Worked example: the volume per atom, density and band gap of crystals that contain aluminium

The following table gives calculated values for the volume per atom, density and band gap of 13 crystals that contain aluminium. The calculations were carried out in GPAW with PBE+D3(BJ). We should point out that the mean atomic mass is simply obtained from the formula and was not calculated.

```json
[
  {"crystal": "AlH3O3", "structure": "P2_1/c", "volume per atom (Å³)": 7.274, "density (g/cm³)": 2.5, "band gap (eV)": 5.64, "mean atomic mass (u)": 11.1},
  {"crystal": "AlB5N6", "structure": "R32", "volume per atom (Å³)": 9.420, "density (g/cm³)": 2.4, "band gap (eV)": 3.77, "mean atomic mass (u)": 13.8},
  {"crystal": "AlGaInP3", "structure": "P3m1", "volume per atom (Å³)": 22.063, "density (g/cm³)": 3.8, "band gap (eV)": 1.17, "mean atomic mass (u)": 50.7},
  {"crystal": "AlIn3As2P2", "structure": "Pmm2", "volume per atom (Å³)": 25.399, "density (g/cm³)": 4.8, "band gap (eV)": 0.58, "mean atomic mass (u)": 72.9},
  {"crystal": "AlB3P4", "structure": "Pmm2", "volume per atom (Å³)": 16.970, "density (g/cm³)": 2.2, "band gap (eV)": 0.18, "mean atomic mass (u)": 22.9},
  {"crystal": "AlAg", "structure": "P4/mmm", "volume per atom (Å³)": 16.181, "density (g/cm³)": 6.9, "band gap (eV)": 0.00, "mean atomic mass (u)": 67.4},
  {"crystal": "AlCuH4", "structure": "Cmmm", "volume per atom (Å³)": 7.931, "density (g/cm³)": 3.3, "band gap (eV)": 0.00, "mean atomic mass (u)": 15.8},
  {"crystal": "Li2AlGaI8", "structure": "I-42m", "volume per atom (Å³)": 33.820, "density (g/cm³)": 4.6, "band gap (eV)": 0.00, "mean atomic mass (u)": 93.8},
  {"crystal": "TiAl2PbO6", "structure": "P-3m1", "volume per atom (Å³)": 11.367, "density (g/cm³)": 5.9, "band gap (eV)": 0.00, "mean atomic mass (u)": 40.5},
  {"crystal": "LaAl4", "structure": "I4/mmm", "volume per atom (Å³)": 20.574, "density (g/cm³)": 4.0, "band gap (eV)": 0.00, "mean atomic mass (u)": 49.4},
  {"crystal": "AlB5As6", "structure": "P-62m", "volume per atom (Å³)": 18.500, "density (g/cm³)": 4.0, "band gap (eV)": 0.00, "mean atomic mass (u)": 44.2},
  {"crystal": "BaAl4", "structure": "I4/mmm", "volume per atom (Å³)": 22.863, "density (g/cm³)": 3.6, "band gap (eV)": 0.00, "mean atomic mass (u)": 49.1},
  {"crystal": "Al2Sn", "structure": "CdI2 type", "volume per atom (Å³)": 19.926, "density (g/cm³)": 4.8, "band gap (eV)": 0.00, "mean atomic mass (u)": 57.6}
]
```

Among these crystals, the volume per atom is largest for Li2AlGaI8 and smallest for AlH3O3, with values of 33.820 Å³ and 7.274 Å³ respectively. Broadly speaking, the volume per atom increases with the mean atomic mass in this set, so that a higher mean atomic mass generally means a larger volume per atom. The tendency does not hold for every pair. Compare AlAg and BaAl4: AlAg has the higher mean atomic mass (67.4 u against 49.1 u), while its volume per atom is smaller (16.181 Å³ against 22.863 Å³).